### Calculated volume per atom and density of crystals that contain gold

We calculated the volume per atom and density of 12 crystals that contain gold with PET-OMat-S in UPET. The results are collected in the table below. The column with the mean atomic mass was not calculated. It is obtained from the formula of each crystal.

| crystal | structure | mean atomic mass (u) | volume per atom (Å³) | density (g/cm³) |
|---|---|---|---|---|
| LuAu | CsCl type | 185.97 | 21.92 | 14.091 |
| LuAuSi | P-6m2 | 133.34 | 19.21 | 11.524 |
| InCoAu2Sn | P3m1 | 137.28 | 20.91 | 10.904 |
| Ni4AgAuSn2 | R3m | 97.13 | 15.09 | 10.689 |
| CoAuAs2 | P-3m1 | 101.44 | 16.98 | 9.918 |
| Ga2Au | P4/mmm | 112.14 | 19.18 | 9.710 |
| Zn6AgAu | R-3m | 87.14 | 15.61 | 9.269 |
| Mn2In8CuAu | P422 | 107.41 | 20.75 | 8.594 |
| Sc2Nb2AgAu | P-1 | 96.76 | 19.60 | 8.197 |
| Sr2Au2BiP | Amm2 | 134.86 | 27.48 | 8.149 |
| Li4GaAu2P | R3m | 65.30 | 14.75 | 7.353 |
| Mg3Au | P-3c1 | 67.47 | 20.34 | 5.509 |

Of all crystals in the table, Sr2Au2BiP has the largest volume per atom and Li4GaAu2P the smallest. Crystals with a larger volume per atom mostly have a higher mean atomic mass as well. This is a tendency, not a strict rule. Compare Mg3Au and CoAuAs2. Mg3Au has the larger volume per atom, 20.34 Å³ against 16.98 Å³. Its mean atomic mass, however, is lower: 67.47 u against 101.44 u. For the 3 crystals that contain silver, the mean volume per atom is 16.77 Å³, compared with 20.17 Å³ for the others.